Table of effective electron mass, band gap and mean nearest-neighbour distance for crystals of space group P-6m2

This table holds calculated effective electron mass, band gap and mean nearest-neighbour distance for 10 crystals of space group P-6m2. The method is MS2, and the program is GPAW. Mean atomic mass is given for reference. It is determined by the formula, not computed.

```
crystal    electron mass (mₑ)  mean atomic mass (u)  band gap (eV)  mean nearest-neighbour distance (Å)
BaLiBi                  0.093                 117.8          0.499                                 3.12
Ag3BrCl2                0.257                  79.1          0.988                                 2.79
Ba2TlPCl2               0.450                  96.8          0.760                                 3.21
Li3BrCl2                0.503                  28.6          5.452                                 2.60
RbSrCO3F                0.574                  36.0          4.642                                 1.85
KSrCO3F                 0.613                  29.4          4.561                                 1.83
NaSrCO3F                0.666                  27.1          3.882                                 1.81
Be2GaN2Cl               0.690                  25.2          1.062                                 1.90
Y2ScAlO6                0.898                  34.6          3.547                                 2.01
YBe2N2Cl                1.127                  28.4          1.339                                 2.00
```

The effective electron mass ranges from 0.093 mₑ for BaLiBi up to 1.127 mₑ for YBe2N2Cl. Crystals with a larger effective electron mass mostly have a lower mean atomic mass. Li3BrCl2 and Y2ScAlO6 are one counterexample. The effective electron mass of Y2ScAlO6 (0.898 mₑ) is larger than that of Li3BrCl2 (0.503 mₑ), but the mean atomic mass of Y2ScAlO6 (34.6 u) is higher than that of Li3BrCl2 (28.6 u). NaSrCO3F 0.666 mₑ, KSrCO3F 0.613 mₑ, RbSrCO3F 0.574 mₑ. Going down the group, the effective electron mass falls at each step.